Below you'll find 17 point defects in crystals that contain phosphorus with their distance to the site's neighbours, substitution energy, change in volume per atom and maximum gap near the Fermi level. These are calculated values. The method was PBEsol, run in the unnamed plane-wave code.

| crystal | crystal structure | defect | mean distance to neighbours (Å) | substitution energy (eV) | change in volume (%) | max. gap near the Fermi level (eV) |
|---|---|---|---|---|---|---|
| Al3Sb2P | Imm2 | Sn-doped, cell of 30 atoms | 2.7594 | 1.0 | 1.67 | 0.430 |
| Cd2AsP3 | C2 | Ga-doped, cell of 24 atoms | 2.5423 | 0.4 | −0.87 | 0.330 |
| Ca5P8 | C2/m | K-doped, cell of 26 atoms | 3.1369 | 2.8 | 1.82 | 0.992 |
| MgSiP2 | I-42d | Be-doped, cell of 40 atoms | 2.2624 | 0.8 | −1.98 | 1.197 |
| Ag5PS4Cl2 | Amm2 | Ge-doped, cell of 48 atoms | 2.2323 | 0.4 | 0.67 | 1.216 |
| RuP3 | P-1 | Sn-doped, cell of 48 atoms | 2.4453 | 2.5 | 1.63 | 0.823 |
| Al2SbP | P-4m2 | Ge-doped, cell of 32 atoms | 2.4402 | 0.8 | −1.42 | 0.322 |
| ZrP2S6 | P4_2/m | C-doped, cell of 36 atoms | 1.8253 | 2.5 | −3.42 | 1.411 |
| CdSiP2 | I-42d | Au-doped, cell of 40 atoms | 2.4282 | 0.8 | −0.82 | 0.868 |
| Al4Ga3P7 | R3m | Cd-doped, cell of 42 atoms | 2.4995 | 1.5 | 0.87 | 1.114 |
| GaInP2 | Cm | Se-doped, cell of 36 atoms | 2.5501 | 0.6 | 1.15 | 0.254 |
| ZnSiP2 | I-42d | Sb-doped, cell of 40 atoms | 2.6656 | 3.3 | 1.96 | 0.594 |
| Ga5In2P7 | Imm2 | Pb-doped, cell of 28 atoms | 2.6700 | 1.6 | 1.44 | 0.452 |
| InP | zinc blende | B-doped, cell of 32 atoms | 2.0517 | 1.1 | −4.57 | 0.634 |
| GaIn3P4 | Amm2 | Al-doped, cell of 32 atoms | 2.4129 | −0.4 | 0.03 | 0.689 |
| Al2Ga4P5N | C2 | Zn-doped, cell of 36 atoms | 2.0434 | 1.6 | −0.13 | 0.728 |
| Ga4AsP3 | Amm2 | Ge-doped, cell of 32 atoms | 2.4139 | 1.5 | 0.56 | 0.919 |

The largest change in volume per atom belongs to Sb-doped ZnSiP2, with 1.96 %. The smallest belongs to B-doped InP, with −4.57 %. Crystals with a larger distance to the site's neighbours mostly have a larger change in volume per atom as well. It is a tendency, not a strict rule. Ga-doped Cd2AsP3 and Ge-doped Ag5PS4Cl2 go against this. Ga-doped Cd2AsP3 has the larger distance to the site's neighbours, 2.5423 Å against 2.2323 Å. Yet its change in volume per atom is smaller, −0.87 % against 0.67 %. Be-doped MgSiP2 and Zn-doped Al2Ga4P5N also go against the tendency. With 2.2624 Å against 2.0434 Å, Be-doped MgSiP2 has the larger distance to the site's neighbours. Its change in volume per atom of −1.98 % is still smaller than the −0.13 % of Zn-doped Al2Ga4P5N. Sn-doped RuP3 and Ge-doped Al2SbP have nearly the same distance to the site's neighbours, 2.4453 Å and 2.4402 Å. Their change in volume per atom differs clearly, 1.63 % against −1.42 %. These are neutral defects. The energies are given for atoms exchanged with the pure elements.